Reading a table of longitudinal speed of sound, transverse speed of sound and density for crystals of space group I-4m2 that contain phosphorus

Each row of the table is one of 9 crystals of space group I-4m2 that contain phosphorus, and the columns give the longitudinal speed of sound, transverse speed of sound and density. These values were obtained by calculation with SevenNet-l3i5 in SevenNet 0.13.0.

| crystal | longitudinal speed of sound (km/s) | transverse speed of sound (km/s) | density (g/cm³) |
|---|---|---|---|
| Al3P2N | 7.53 | 4.1 | 2.66 |
| Y2AsPO8 | 6.73 | 3.5 | 4.38 |
| In3As2P | 4.05 | 2.2 | 5.08 |
| In3SbP2 | 3.99 | 2.2 | 4.93 |
| AlGa2P3 | 6.17 | 3.4 | 3.45 |
| Al3As2P | 6.12 | 3.3 | 3.22 |
| Al3Ga2In2P7 | 5.84 | 3.3 | 3.54 |
| Y2VPO8 | 6.86 | 3.4 | 4.08 |
| Sc2AsPO8 | 7.81 | 4.2 | 3.92 |

Scanning the longitudinal speed of sound column, you will find the largest value for Sc2AsPO8, at 7.81 km/s, and the smallest for In3SbP2, at 3.99 km/s. In this table, longitudinal speed of sound and transverse speed of sound tend to move in the same direction, with a higher longitudinal speed of sound in most cases pairing with a higher transverse speed of sound. The trend breaks for Y2VPO8 and Y2AsPO8: Y2VPO8 has a higher longitudinal speed of sound (6.86 km/s, against 6.73 km/s for Y2AsPO8), but the transverse speed of sound of Y2VPO8 is lower, at 3.4 km/s against 3.5 km/s. Averaged over the 3 crystals that contain indium, the longitudinal speed of sound is 4.63 km/s, compared with 6.87 km/s for the remaining crystals.